Calculated surface energy and mean nearest-neighbour distance of films with (11-20) faces

Here 7 films with (11-20) faces are set side by side by their surface energy and mean nearest-neighbour distance. Every value was computed with PET-MAD-S 1.6 using UPET.

| crystal | crystal structure | film | surface energy (J/m²) | mean nearest-neighbour distance (Å) |
|---|---|---|---|---|
| GaInBiSb(11-20) | R3m | 9.1 Å | 0.375 | 2.74 |
| MgCdSe2(11-20) | P3m1 | 4.3 Å | 0.373 | 2.53 |
| Ga2InSb2P(11-20) | P3m1 | 4.3 Å | 0.381 | 2.50 |
| WMoN2(11-20) | P-6m2 | 5.7 Å | 2.053 | 2.09 |
| Mo2N(11-20) | R-3m | 7.2 Å | 3.176 | 2.05 |
| VWN2(11-20) | P-6m2 | 7.1 Å | 2.893 | 2.04 |
| PbSbAsO6(11-20) | P312 | 7.8 Å | 0.972 | 1.89 |

Broadly speaking, a larger mean nearest-neighbour distance goes hand in hand with a lower surface energy in this table. Mo2N(11-20) and PbSbAsO6(11-20) go against the tendency: Mo2N(11-20) has the larger mean nearest-neighbour distance of the two (2.05 Å against 1.89 Å), while its surface energy is higher (3.176 J/m² against 0.972 J/m²). The largest mean nearest-neighbour distance in the table belongs to GaInBiSb(11-20), at 2.74 Å, while PbSbAsO6(11-20) sits at the other end with 1.89 Å.